Crystals that contain scandium: mean nearest-neighbour distance, band gap and effective hole mass

This table gives calculated values of the mean nearest-neighbour distance, band gap and effective hole mass for 11 crystals that contain scandium. The calculations used optB88-vdW as implemented in SIESTA.

| crystal | mean nearest-neighbour distance (Å) | band gap (eV) | hole mass (mₑ) |
|---|---|---|---|
| Sc2Te2ICl (P3m1) | 2.8310 | 1.0 | 0.66 |
| LaScO3 (R-3c) | 2.1534 | 4.0 | 0.84 |
| Sc2InN3 (P-3m1) | 2.2720 | 1.1 | 0.42 |
| Sc2AlInN4 (Cmmm) | 2.1885 | 0.9 | 0.29 |
| YScAlN3 (P3m1) | 2.2337 | 0.4 | 0.43 |
| La2ScAlO6 (R-3) | 2.0473 | 4.3 | 1.03 |
| Sc2Ge2Se5 (P-3m1) | 2.7485 | 1.0 | 0.51 |
| YScIn2N4 (Pmm2) | 2.3235 | 1.1 | 0.70 |
| ScGaIn2O6 (R3) | 2.0506 | 2.1 | 2.10 |
| LiScH2F2 (R3m) | 2.0733 | 3.0 | 1.97 |
| ScGaN2 (R-3m) | 2.1947 | 1.5 | 0.62 |

The mean nearest-neighbour distance ranges from 2.0473 Å for La2ScAlO6 to 2.8310 Å for Sc2Te2ICl. As a rule, a larger band gap goes with a smaller mean nearest-neighbour distance, though the pattern is not strict. One counterexample is YScIn2N4, whose band gap of 1.1 eV is larger than that of Sc2AlInN4 (0.9 eV), although its mean nearest-neighbour distance, 2.3235 Å, is larger than the 2.1885 Å of Sc2AlInN4.

These calculations say nothing about whether each crystal can be made, and some of the crystals exist only on paper.